# Maximum zone-centre phonon frequency without LO shift, density and lattice parameter b of crystals of space group Immm that contain nitrogen

Listed here are 8 crystals of space group Immm that contain nitrogen together with their maximum zone-centre phonon frequency without LO shift, density and lattice parameter b, each value having been calculated at the PET-MAD-S 1.6 level in UPET 0.3.1.

| crystal | max. phonon at Γ, no LO shift (cm⁻¹) | density (g/cm³) | b (Å) |
|---|---|---|---|
| Hf3Si4N7 | 750.62 | 9.0 | 4.47 |
| ZrNb4N5 | 564.50 | 8.0 | 4.41 |
| HfNb4N5 | 598.02 | 9.4 | 4.39 |
| TiNb4N5 | 612.13 | 7.7 | 4.35 |
| Nb4MoN5 | 560.77 | 8.3 | 4.34 |
| ScTi2N3 | 586.45 | 5.0 | 4.33 |
| HfTi4N5 | 583.69 | 7.3 | 4.31 |
| Al2BN3 | 868.15 | 4.0 | 4.10 |

As a rule, those crystals whose lattice parameter b is larger also have a density that is higher. Not every crystal fits. Hf3Si4N7 has a larger lattice parameter b than HfNb4N5 (4.47 Å against 4.39 Å), but a lower density (9.0 g/cm³ against 9.4 g/cm³). Although the lattice parameter b of Nb4MoN5 (4.34 Å) is close to that of ScTi2N3 (4.33 Å), the two differ markedly in density, with 8.3 g/cm³ and 5.0 g/cm³.